### Computed values of work function, surface energy and density of states near the Fermi level for films that contain gold

Listed below are 16 films that contain gold with their work function, surface energy and density of states near the Fermi level, as computed with PBEsol in VASP 6.6.1.

| crystal | crystal structure | film | work function (eV) | surface energy (J/m²) | DOS within 0.2 eV of the Fermi level (states/eV per atom) |
|---|---|---|---|---|---|
| Hf2Au(110) | I4/mmm | 4.5 Å | 4.022 | 2.018 | 1.585 |
| ScAu2(100) | I4/mmm | 7.0 Å | 3.898 | 1.768 | 0.520 |
| ScAuSi(11-20) | P-6m2 | 8.4 Å | 4.406 | 1.704 | 0.572 |
| MnAu2(001) | I4/mmm | 12.9 Å | 4.903 | 1.609 | 0.498 |
| Au3Pt(010) | C2/m | 7.1 Å | 5.156 | 1.464 | 0.406 |
| CuAu(110) | P4/mmm | 8.0 Å | 5.009 | 1.417 | 0.289 |
| GaCoAgAu(110) | P4mm | 6.1 Å | 4.723 | 1.269 | 0.722 |
| AuRuGe2(100) | Pmn2_1 | 3.7 Å | 4.681 | 1.138 | 0.851 |
| Li2Mg4CoAu(11-20) | R-3m | 11.3 Å | 3.888 | 1.012 | 0.561 |
| Cu2AuSn(001) | Cmcm | 4.4 Å | 4.563 | 0.971 | 0.484 |
| Au5Sn(10-10) | R32 | 8.8 Å | 4.875 | 0.882 | 0.291 |
| AuGe2(311) | fluorite | 5.6 Å | 4.555 | 0.727 | 0.387 |
| AuSn2Sb2(001) | C2/c | 9.8 Å | 4.229 | 0.430 | 0.360 |
| AuGe2SbTe5(11-20) | P3m1 | 8.5 Å | 4.586 | 0.364 | 0.360 |
| CuAuTe(010) | Cmcm | 17.7 Å | 4.300 | 0.278 | 0.263 |
| InAu3O2(0001) | R-3m | 13.5 Å | 4.572 | 0.133 | 0.019 |

In general, the density of states near the Fermi level is higher where the surface energy is higher. Contrary to this tendency, the density of states near the Fermi level of ScAu2(100) (0.520 states/eV per atom) is lower than that of AuRuGe2(100) (0.851 states/eV per atom), even though the surface energy of ScAu2(100) (1.768 J/m²) is higher than that of AuRuGe2(100) (1.138 J/m²). The tendency is also not followed by Au3Pt(010) relative to Li2Mg4CoAu(11-20): with a higher surface energy (1.464 J/m² as opposed to 1.012 J/m²), Au3Pt(010) has a lower density of states near the Fermi level (0.406 states/eV per atom as opposed to 0.561 states/eV per atom).